Effective electron mass and elastic constant C13 computed for crystals of space group I-42d

I calculated the effective electron mass and elastic constant C13 of 7 crystals of space group I-42d with PBEsol, using VASP, and the values are collected in the table below.

<table>
<tr><th>crystal</th><th>electron mass (mₑ)</th><th>C13 (GPa)</th></tr>
<tr><td>InAlSb2</td><td>0.04</td><td>37</td></tr>
<tr><td>CdSnP2</td><td>0.04</td><td>52</td></tr>
<tr><td>MgCdSe2</td><td>0.14</td><td>44</td></tr>
<tr><td>Cd2GeO4</td><td>0.21</td><td>65</td></tr>
<tr><td>Al2CO</td><td>0.37</td><td>121</td></tr>
<tr><td>Mg2ZrO4</td><td>0.44</td><td>69</td></tr>
<tr><td>CaSiN2</td><td>1.31</td><td>110</td></tr>
</table>

Al2CO comes out on top in elastic constant C13 at 121 GPa, while InAlSb2 sits at the bottom with 37 GPa. I see a general trend: a higher elastic constant C13 usually comes with a larger effective electron mass. An exception I noticed is CdSnP2: its elastic constant C13 of 52 GPa is above the 44 GPa of MgCdSe2, but its effective electron mass, 0.04 mₑ, is smaller than the 0.14 mₑ I get for MgCdSe2. If I take only the 3 crystals that contain cadmium, the elastic constant C13 averages 54 GPa. The others average 84 GPa.